The table collects the calculated densities of states near the Fermi level of 12 crystals of space group Fm-3m that contain oxygen, obtained with PBEsol as implemented in FLEUR MaX-R8.1. The calculations were carried out on structures that had already been relaxed with r2SCAN. It should be kept in mind that the mean atomic mass follows from the formula and is not a calculated result.

| crystal | DOS within 0.2 eV of the Fermi level (states/eV per atom) | mean atomic mass (u) |
|---|---|---|
| K2ZrRuO6 | 0.5 | 37 |
| Y6Al2O | 0.8 | 67 |
| Sr2HfFeO6 | 0.4 | 51 |
| Sr2FeBiO6 | 0.2 | 54 |
| Ba2AlOsO6 | 0.3 | 59 |
| Sr2FeRuO6 | 0.6 | 43 |
| K2NbRuO6 | 0.5 | 37 |
| Sr2ZrFeO6 | 0.4 | 42 |
| Ba2ScSnO6 | 0.8 | 53 |
| Sr2FeSnO6 | 0.4 | 45 |
| Mg2Sc6O | 1.1 | 37 |
| Ba2ScHfO6 | 0.7 | 59 |

Values of the density of states near the Fermi level range from 0.2 states/eV per atom for Sr2FeBiO6 to 1.1 states/eV per atom for Mg2Sc6O. The density of states near the Fermi level and the mean atomic mass do not appear to be related in any systematic way here.